For 10 point defects in crystals that contain chromium I computed the maximum atomic spin moment and distance to the site's neighbours with r2SCAN. The calculations were carried out in the unnamed code, and the table summarizes the results.

```
crystal,crystal structure,defect,max. spin moment of an atom (μB),mean distance to neighbours (Å)
MnCrSb2,Pnnm,"V-doped, cell of 32 atoms",3.9,2.84
CrReO4,P-43m,"Bi-doped, cell of 48 atoms",3.3,2.41
VCr2AlO6,R3,"Sn-doped, cell of 40 atoms",2.5,2.05
CrCuS2,R3m,"Mn-doped, cell of 28 atoms",3.9,2.52
MgMnCr4Se8,F-43m,"Cd-doped, cell of 28 atoms",4.3,2.75
CrIn2TeO8,Cmmm,"N-doped, cell of 24 atoms",1.8,1.62
TiCrN2,R-3m,"Ta-doped, cell of 28 atoms",2.2,2.12
CrRh3,Cu3Au type,4.17% Pt,2.8,2.69
Rb3Cr2Cl9,P6_3/mmc,"Ta-doped, cell of 28 atoms",3.0,2.44
CrMo3N4,P-3m1,"In-doped, cell of 32 atoms",2.2,2.22
```

I find the largest distance to the site's neighbours for V-doped MnCrSb2 (2.84 Å) and the smallest distance to the site's neighbours for N-doped CrIn2TeO8 (1.62 Å). The distance to the site's neighbours and the maximum atomic spin moment broadly go together in this table. A larger distance to the site's neighbours usually comes with a larger maximum atomic spin moment. The trend breaks down for CrRh3 with 4.17% Pt relative to Bi-doped CrReO4. Its distance to the site's neighbours is larger, at 2.69 Å against 2.41 Å, but its maximum atomic spin moment is smaller, at 2.8 μB against 3.3 μB. I find a mean distance to the site's neighbours of 2.03 Å for the 3 crystals that contain oxygen, and of 2.51 Å for the rest.